Results for the maximum shift of a host atom and defect formation energy of oxygen vacancies

The table lists the maximum shift of a host atom and defect formation energy of 17 oxygen vacancies, calculated with MACE-MPA-0 in MACE.

```
crystal     crystal structure                                               defect  max. shift of a host atom (Å)  defect formation energy (eV)
Cd6SnO8                 Fm-3m            O vacancy (6-fold site), cell of 29 atoms                          0.025                          3.45
Zn2Cd3O5                 R-3m            O vacancy (site 2 of 3), cell of 29 atoms                          0.118                          3.56
MgSiO3                    R32  O vacancy (next to 2 Mg and 2 Si), cell of 39 atoms                          0.158                          6.77
K2TaNbO6               P4/mmm           O vacancy (next to 2 Ta), cell of 29 atoms                          0.159                          5.10
La2O3                  P6/mmm                          O vacancy, cell of 29 atoms                          0.161                          4.27
BaSrTi2O6              P4/mmm            O vacancy (site 1 of 3), cell of 29 atoms                          0.171                          4.87
Ba2Cu3O5                 Cmmm            O vacancy (site 3 of 3), cell of 49 atoms                          0.211                          2.48
BaTiO3                 C222_1            O vacancy (site 5 of 5), cell of 29 atoms                          0.263                          4.68
MgZn3O4                  P3m1            O vacancy (site 1 of 4), cell of 31 atoms                          0.281                          4.32
Mg2Zn3CdO6               P3m1            O vacancy (site 4 of 6), cell of 35 atoms                          0.336                          4.31
BaAl2B2O7                 R32            O vacancy (2-fold site), cell of 47 atoms                          0.339                          5.81
HfTiO4                   P2_1            O vacancy (site 3 of 4), cell of 23 atoms                          0.371                          4.93
HfTi2GeO8                Pmmm  O vacancy (next to 2 Ge and 1 Ti), cell of 35 atoms                          0.373                          3.31
Rb2SnO2            P2_12_12_1            O vacancy (4-fold site), cell of 39 atoms                          0.394                          3.98
MgZn2CdO4                P3m1  O vacancy (next to 1 Cd and 3 Zn), cell of 31 atoms                          0.482                          3.91
ZnAl2O4                spinel                          O vacancy, cell of 27 atoms                          0.549                          6.31
MgAl4CdO8               F-43m  O vacancy (next to 3 Al and 1 Cd), cell of 27 atoms                          0.668                          5.14
```

We found no systematic connection between the maximum shift of a host atom and the defect formation energy here. The defects considered carried no charge, and their energies were given relative to the pure elements with which atoms were exchanged.